# Sheets that contain oxygen: band gap and mean nearest-neighbour distance

For 15 sheets that contain oxygen we list here the band gap and mean nearest-neighbour distance, which were obtained from calculations with PBE, carried out in GPAW 26.7.0.

| crystal | band gap (eV) | mean nearest-neighbour distance (Å) |
|---|---|---|
| Sr3SnO4 | 0.6 | 2.3156 |
| Zn4GePb3O8 | 1.8 | 2.0795 |
| CuO | 0.0 | 1.9575 |
| BaSrBi4O8 | 2.9 | 2.1559 |
| La2In2Se3SO2 | 0.0 | 2.5273 |
| V2BrClO2 | 0.0 | 2.1297 |
| CuGeO2 | 0.0 | 1.9797 |
| CuSnO2 | 0.0 | 2.0306 |
| CrRu2O6 | 0.0 | 1.9390 |
| CuPbO2 | 0.0 | 2.0628 |
| Ca2CuBr2O2 | 0.0 | 2.4156 |
| MoO3 | 2.2 | 1.7580 |
| As4Se3S2O | 1.0 | 2.3203 |
| GeSnO4 | 2.8 | 1.9804 |
| Mg3SnO4 | 2.2 | 2.0438 |

Of the crystals listed, La2In2Se3SO2 has the largest mean nearest-neighbour distance, 2.5273 Å, and MoO3 the smallest, at 1.7580 Å. If one sets the band gap against the mean nearest-neighbour distance, no consistent pattern emerges for these crystals. With respect to mean nearest-neighbour distance, BaSrBi4O8 and V2BrClO2 are almost alike, at 2.1559 Å and 2.1297 Å, yet the band gap is 2.9 eV for the one and 0.0 eV for the other.